Calculated elastic constant C12, elastic constant C11, volume per atom and Debye temperature of crystals of two elements

The following table gives the elastic constant C12, elastic constant C11, volume per atom and Debye temperature for 19 crystals of two elements. Every entry is the result of a PBEsol calculation performed with the unnamed code.

```
crystal               C12 (GPa)  C11 (GPa)  volume per atom (Å³)  elastic Debye temperature (K)
LiAl (Fd-3m)              38.40       72.0                  15.8                          581.3
Al3Rh (Cu3Au type)       112.78      216.6                  14.2                          430.8
LaRh2 (cubic Laves)      132.33      198.4                  18.1                          280.6
WO (Pm-3m)               197.06      595.3                  11.5                          426.3
TaW7 (Im-3m)             197.65      536.1                  15.9                          373.0
Na3P (ReO3 type)           0.82       40.5                  40.7                          245.9
W4Mo3 (I4/mmm)           203.08      520.1                  15.5                          400.7
CaCd2 (P6_3/mmc)          28.20       85.8                  24.1                          251.9
MoB2 (I4_1/amd)          199.95      543.3                   8.6                          779.7
Ge3Sn (P-4m2)             24.40      109.5                  25.7                          288.0
In6Rh (P4/mmm)            53.15       78.8                  23.4                           96.2
CdTe (R3m)                33.77       61.2                  34.2                          159.1
YCd3 (Fm-3m)              59.94       87.4                  21.9                          216.7
YPt3 (Cu3Au type)        152.44      282.6                  16.8                          297.1
Cd2Ge (antifluorite)      50.34       69.0                  22.6                          147.2
Ag3Pt (Cu3Au type)       138.96      181.8                  16.1                          231.8
WGe2 (I4/mmm)            131.39      342.6                  14.9                          461.5
Ru8W (I4/mmm)            132.86      625.6                  13.6                          512.2
RhSi (P2_13)             189.88      361.4                  12.8                          477.9
```

There is a tendency, though not a strict one, for the elastic constant C12 to increase with the elastic constant C11. I note an exception in Ge3Sn and Cd2Ge. Although Ge3Sn has a higher elastic constant C11 (109.5 GPa) than Cd2Ge (69.0 GPa), its elastic constant C12 of 24.40 GPa is lower than the 50.34 GPa found for Cd2Ge.

The highest elastic constant C12 in the table belongs to W4Mo3 and the lowest to Na3P. Averaged over the 5 crystals that contain tungsten, the elastic constant C12 is 172.41 GPa. For the remaining crystals the mean is 86.81 GPa.